# Results for point defects in crystals that contain oxygen: change in volume per atom, maximum gap near the Fermi level and distance to the site's neighbours

Unnamed-code calculations at the PBEsol level provide the change in volume per atom, maximum gap near the Fermi level and distance to the site's neighbours listed here for 6 point defects in crystals that contain oxygen.

```
crystal,crystal structure,defect,change in volume (%),max. gap near the Fermi level (eV),mean distance to neighbours (Å)
Nb2O5,C2/c,"Au-doped, cell of 42 atoms",-0.73,1.42,1.988
SiO2,P4_2/mnm,"P-doped, cell of 24 atoms",2.14,2.67,1.848
Ta2O5,Cmmm,12.5% Pd,-0.70,0.95,1.963
TiO2,I4_1/amd,5.56% Pd,0.29,1.67,1.974
SnO2,P4_2/mnm,"Cl-doped, cell of 48 atoms",3.16,0.62,2.439
SrSiO3,cubic perovskite,"K-doped, cell of 40 atoms",-0.10,2.99,2.610
```

There is no clear link between maximum gap near the Fermi level and change in volume per atom among these crystals. With 3.16 %, Cl-doped SnO2 has the largest change in volume per atom listed, while Au-doped Nb2O5 has the smallest at -0.73 %.